We ran vdW-DF-cx calculations in SIESTA for 19 crystals of space group I4/mmm. The table gives the resulting volume per atom and Fermi velocity for each of them.

| crystal | volume per atom (Å³) | mean Fermi velocity (×10⁵ m/s) |
|---|---|---|
| CoCu2 | 11.176 | 3.5 |
| VSi2 | 12.809 | 5.1 |
| NbSi2 | 14.712 | 6.8 |
| Zn2Au | 14.870 | 12.1 |
| RuMo2 | 14.925 | 6.1 |
| TaAl3 | 15.798 | 3.4 |
| TiAl3 | 15.833 | 4.6 |
| MnAu2 | 16.152 | 8.3 |
| AlAu2 | 16.476 | 11.9 |
| HfAl3 | 17.160 | 6.4 |
| PdAs2 | 17.719 | 7.7 |
| CdAg2 | 17.897 | 13.6 |
| Si2Sn | 19.616 | 12.2 |
| MgIn2 | 24.119 | 11.1 |
| HgSb3 | 26.069 | 10.2 |
| HgBi3 | 28.877 | 10.2 |
| SbI2 | 31.985 | 5.5 |
| BiI2 | 33.144 | 5.4 |
| LaI2 | 34.435 | 4.5 |

In this table, the Fermi velocity and the volume per atom show no clear relation. The volume per atom is largest for LaI2 (34.435 Å³) and smallest for CoCu2 (11.176 Å³).